# Formation energy, lattice parameter c, maximum atomic spin moment and volume per atom of crystals of space group P6/m

This record gives calculated formation energy, lattice parameter c, maximum atomic spin moment and volume per atom for 13 crystals of space group P6/m. The calculations were run in VASP with PBE. Volumes from PBE tended to be a little too large, so the densities came out slightly low.

| crystal | formation energy (eV/atom) | c (Å) | max. spin moment of an atom (μB) | volume per atom (Å³) |
|---|---|---|---|---|
| NbV6Fe6C8 | 0.01 | 2.79 | 0.2 | 9.53 |
| Co6W7B8 | -0.31 | 3.23 | 0.0 | 10.16 |
| NbCr6Ru6B8 | -0.33 | 2.96 | 0.7 | 10.25 |
| Nb7Fe6C8 | 0.10 | 3.00 | 0.8 | 11.31 |
| Zr7Ni6B8 | -0.66 | 3.44 | 0.0 | 12.08 |
| Nb7Mn6C8 | 0.08 | 3.01 | 1.2 | 11.47 |
| V7Ru6C8 | 0.15 | 2.89 | 0.0 | 10.06 |
| Nb7Co6B2C6 | -0.07 | 3.04 | 0.3 | 11.37 |
| V7Os6C8 | 0.25 | 2.86 | 0.0 | 10.28 |
| Ta6NbMn6C8 | 0.01 | 2.99 | 1.1 | 11.31 |
| NbV6Ru6B8 | -0.59 | 3.00 | 0.0 | 10.58 |
| Zr6TaNi6B8 | -0.66 | 3.35 | 0.0 | 11.90 |
| Cr7Ru6C8 | 0.34 | 2.79 | 3.7 | 10.51 |

Crystals with a higher formation energy generally had a smaller lattice parameter c. Against the tendency, Nb7Mn6C8 shows a higher formation energy than NbCr6Ru6B8 (0.08 eV/atom vs. -0.33 eV/atom), while its lattice parameter c is larger (3.01 Å vs. 2.96 Å). Comparing Nb7Fe6C8 with NbV6Fe6C8 gave one more exception. For Nb7Fe6C8, the formation energy was higher (0.10 eV/atom as opposed to 0.01 eV/atom), whereas the lattice parameter c was larger (3.00 Å as opposed to 2.79 Å). Of the entries, 8 contain carbon. Their mean lattice parameter c was 2.92 Å, against 3.20 Å for the others.